All entries in the table come from HSE06 calculations in VASP 6.6.1 and give the electron affinity, minimum direct gap and ionisation energy of 6 sheets that contain oxygen. The structures had been relaxed with PBE+D3(BJ) before these calculations.

```
crystal           form  electron affinity (eV)  minimum direct gap (eV)  ionisation energy (eV)
Ge2CO2        4 layers                    5.57                    2.837                    8.40
InClO         2 layers                    4.72                    4.248                    8.72
Hg6Si2O7      2 layers                    3.70                    2.873                    6.51
Hg2SiO4       2 layers                    3.60                    4.531                    7.82
Sb2Te2O   single layer                    3.59                    1.498                    4.98
LaIO      single layer                    2.42                    4.830                    7.23
```

- Crystals with a larger electron affinity tend to have a higher ionisation energy as well.
- Compared with InClO, Ge2CO2 has a larger electron affinity (5.57 eV versus 4.72 eV) and yet a lower ionisation energy (8.40 eV versus 8.72 eV).
- InClO has the highest ionisation energy (8.72 eV) and Sb2Te2O the lowest ionisation energy (4.98 eV).
- For Hg2SiO4 and Sb2Te2O, the electron affinity is almost the same, 3.60 eV and 3.59 eV, whereas the ionisation energy is clearly different, 7.82 eV and 4.98 eV.